### Results for crystals of space group P-4m2: minimum direct gaps

Calculated with SCAN in VASP, the minimum direct gaps of 14 crystals of space group P-4m2 are collected in the table below. The crystal structures were relaxed beforehand with PBEsol. Unlike the other columns, the mean atomic mass follows directly from the formula.

```
crystal	mean atomic mass (u)	minimum direct gap (eV)
ZrHfO4	55.62	4.91
ZrHf3O8	62.89	4.89
Zr3HfO8	48.35	4.68
TiSi2SnO8	29.23	4.22
ScTaO4	48.32	3.34
Zr3TiO8	37.46	2.72
NbAlO4	30.65	2.60
LaNbO4	49.30	2.40
SiSnC2	42.70	2.35
RbTiCuN2	44.98	1.42
Si7Ge	33.65	0.92
InAlSb2	96.33	0.71
Si7Sn	39.41	0.56
MgHgO2	64.22	0.22
```

At 4.91 eV, the minimum direct gap of ZrHfO4 is the largest in the set, and at 0.22 eV, that of MgHgO2 is the smallest. Sorting by the minimum direct gap leaves the mean atomic mass without a clear pattern.